**Table of point defects in crystals that contain sulfur with distance to the site's neighbours, change in volume per atom and maximum gap near the Fermi level**

For 20 point defects in crystals that contain sulfur I calculated the distance to the site's neighbours, change in volume per atom and maximum gap near the Fermi level with PBEsol, using VASP, and collected the results in the table below.

```
crystal     crystal structure                                                              defect  mean distance to neighbours (Å)  change in volume (%)  max. gap near the Fermi level (eV)
Sc2SO2               P6_3/mmc                                          Hf-doped, cell of 30 atoms                            2.070                   0.5                                1.89
Ag2S                     Cmcm  N-doped, −2.4% biaxial strain in the (001) plane, cell of 24 atoms                            2.130                  -1.6                                0.59
Li2VCuS4                P-42m                                          Mo-doped, cell of 32 atoms                            2.242                   0.6                                1.15
Zn2CdS3                  P3m1                                          Cu-doped, cell of 36 atoms                            2.253                  -2.2                                1.30
KLaSiS4                P2_1/m                                                            6.25% Cl                            2.254                   0.6                                2.50
PtS                  P4_2/mmc                                                               25% P                            2.292                   0.0                                0.62
Mg8TeSeS6                  Cm                                                            6.25% Al                            2.340                  -0.2                                1.44
Zn4CdS5                 I-4m2                                                              25% Li                            2.438                   0.7                                1.97
Li3SbS3                   R-3                                          Zn-doped, cell of 28 atoms                            2.521                  -4.9                                1.89
Al2CdS4                spinel                                                              25% Mg                            2.539                   2.3                                2.05
Zn2SeS                    R3m                                          Cd-doped, cell of 28 atoms                            2.545                   1.7                                1.38
MgS                  wurtzite                                                            4.17% As                            2.595                   0.8                                2.15
Zn2TeS                    R3m                                                            7.14% Ga                            2.616                   1.4                                0.80
Be3CdSe3S                 R3m                                           I-doped, cell of 32 atoms                            2.653                   3.0                                2.47
Cd3HgSeS3                 R3m                                          Bi-doped, cell of 32 atoms                            2.739                   2.4                                0.67
HgS               zinc blende                                                            6.25% Pb                            2.786                   1.9                                0.33
K2Sb4S7                  C2/c                                          Pb-doped, cell of 26 atoms                            2.833                   0.2                                0.93
CdZnS2                   P3m1                                                             5.56% I                            2.859                   3.7                                1.28
Mg3ZnTe2S2               Cmm2                                          Br-doped, cell of 32 atoms                            2.873                   2.3                                1.44
ZnCdSeS                  P3m1                                           I-doped, cell of 36 atoms                            2.899                   3.8                                0.61
```

The largest change in volume per atom in the table belongs to I-doped ZnCdSeS (3.8 %). The smallest belongs to Zn-doped Li3SbS3 (-4.9 %). Change in volume per atom and distance to the site's neighbours broadly move in the same direction in this set: a larger change in volume per atom tends to come with a larger distance to the site's neighbours. For Al2CdS4 with 25% Mg and Pb-doped K2Sb4S7, the change in volume per atom is 2.3 % and 0.2 %, and the distance to the site's neighbours is 2.539 Å and 2.833 Å. Here the crystal with the larger change in volume per atom has the smaller distance to the site's neighbours, against the tendency.